For 7 crystals of space group P3m1, the volume per atom, formation energy, Drude plasma energy and electron–phonon coupling constant were calculated with r2SCAN using the unnamed code. The results are collected in the following table.

```
crystal  volume per atom (Å³)  formation energy (eV/atom)  Drude plasma energy (eV)  electron–phonon coupling λ
WMoGeC                 12.946                      0.0744                      4.03                        0.36
In3NiCu                18.246                     -0.1261                      5.69                        0.19
AlCuIr                 13.510                     -0.2418                      5.70                        0.46
TiNbB                  14.486                     -0.2913                      3.42                        0.38
TiTa3N2                13.072                     -1.0889                      5.23                        0.52
ZrNbCN                 11.663                     -1.2013                      3.31                        0.28
NbVCO                  10.053                     -1.2903                      3.26                        0.30
```

A larger volume per atom generally goes together with a higher Drude plasma energy in this table. Comparing TiNbB with TiTa3N2 gives a counterexample. The volume per atom is larger for TiNbB (14.486 Å³ against 13.072 Å³), while the Drude plasma energy is lower (3.42 eV against 5.23 eV).

WMoGeC and TiTa3N2 have nearly the same volume per atom (12.946 Å³ and 13.072 Å³) but clearly different values of the Drude plasma energy (4.03 eV and 5.23 eV). AlCuIr shows the highest Drude plasma energy, 5.70 eV, whereas NbVCO shows the lowest, 3.26 eV.